Data set on crystals that contain calcium, with formation energies

For 8 crystals that contain calcium, formation energies were calculated with r2SCAN in GPAW and are given in the table. The mean atomic mass was not calculated but followed from the formula.

| crystal | structure | mean atomic mass (u) | formation energy (eV/atom) |
|---|---|---|---|
| BaCa3Zr4O12 | P-42m | 40.72 | −3.53 |
| CaWO4 | I4_1/a | 47.99 | −2.89 |
| CaMnO2 | P4/mmm | 31.75 | −2.47 |
| Ca4SbAs | I4mm | 59.50 | −1.07 |
| CaCuP | P-62m | 44.87 | −0.85 |
| CaBi2 | Cmcm | 152.68 | −0.61 |
| Ca3LaPb8 | P-4m2 | 159.73 | −0.36 |
| CaAg3 | I4/mmm | 90.92 | −0.17 |

At the top of the range in formation energy stood CaAg3 with −0.17 eV/atom, and at the bottom BaCa3Zr4O12 with −3.53 eV/atom. In most pairs of crystals, the one with the higher formation energy also had the higher mean atomic mass. CaMnO2 and BaCa3Zr4O12 did not fit the tendency. CaMnO2 had the higher formation energy, −2.47 eV/atom against −3.53 eV/atom, and still the lower mean atomic mass, 31.75 u against 40.72 u. A mean formation energy of −2.96 eV/atom was found for the 3 crystals that contain oxygen, and of −0.61 eV/atom for the others.